The table below lists the band gap and effective electron mass of 15 crystals that contain yttrium. I calculated all values with WC in FLEUR. All structures were first relaxed with PBEsol, and the calculations start from those.

```
crystal       structure  band gap (eV)  electron mass (mₑ)
LaYO3              P3m1            4.0               0.985
YNiSb      half-Heusler            0.3               0.770
YScAlInN4            Cm            1.3               0.471
YScGa2N4           R-3m            1.3               0.439
LiYS2              R-3m            1.7               0.432
YSc2InN4           R-3m            0.7               0.385
LiYTe2             R-3m            0.7               0.359
YScAl2N4           R-3m            0.5               0.329
YAlN2              R-3m            0.6               0.310
YAlN2              P3m1            1.8               0.249
YAl2GaN4           P3m1            1.8               0.231
YInN2              R-3m            1.7               0.185
YGaN2               R3m            1.1               0.154
YGa2N3             Immm            0.9               0.123
YIn2N3             Immm            0.4               0.094
```

The largest effective electron mass in the table belongs to LaYO3, at 0.985 mₑ, and the smallest to YIn2N3, at 0.094 mₑ. Here the effective electron mass and the band gap appear to go their own ways. If I separate the 11 crystals that contain nitrogen from the others, their mean effective electron mass comes to 0.270 mₑ, compared with 0.636 mₑ.

Keep in mind that calculations of this sort leave open whether all of these crystals can be made, and some exist only on paper.